The values in the table are the volume per atom and density of 15 elemental crystals, each calculated with PBEsol in VASP 6.6.1.

```
crystal        volume per atom (Å³)  density (g/cm³)
Os (P6/mmm)                   14.29             22.1
Re (fcc)                      14.61             21.2
Au (P6_3/mmc)                 17.01             19.2
Ta (bcc)                      17.68             17.0
Tl (Pm-3n)                    29.05             11.7
Nb (R-3m)                     18.03              8.6
Yb (Pm-3m)                    33.88              8.5
Mn (Cmce)                     10.90              8.4
Sn (I4_1/amd)                 26.87              7.3
Te (Cmce)                     29.35              7.2
Zr (Fmmm)                     22.59              6.7
In (diamond)                  35.44              5.4
Se (Fmmm)                     25.18              5.2
Y (diamond)                   39.79              3.7
Sr (Pm-3n)                    52.45              2.8
```

The volume per atom ranged from 10.90 Å³ for Mn to 52.45 Å³ for Sr. The volume per atom and the density tended to move in opposite directions in this table. Not every pair followed this tendency. Ta had the larger volume per atom (17.68 Å³ against 10.90 Å³ for Mn), yet its density was higher: 17.0 g/cm³ against 8.4 g/cm³. Ta was denser than Mn even though its atoms took up more room. The reason was mass: its atoms averaged 180.95 u, against 54.94 u for Mn. Since density is the mean atomic mass divided by the volume per atom, the heavier atoms more than made up for the extra space. Ta and Nb matched closely in volume per atom, with 17.68 Å³ and 18.03 Å³, while their densities of 17.0 g/cm³ and 8.6 g/cm³ were clearly apart.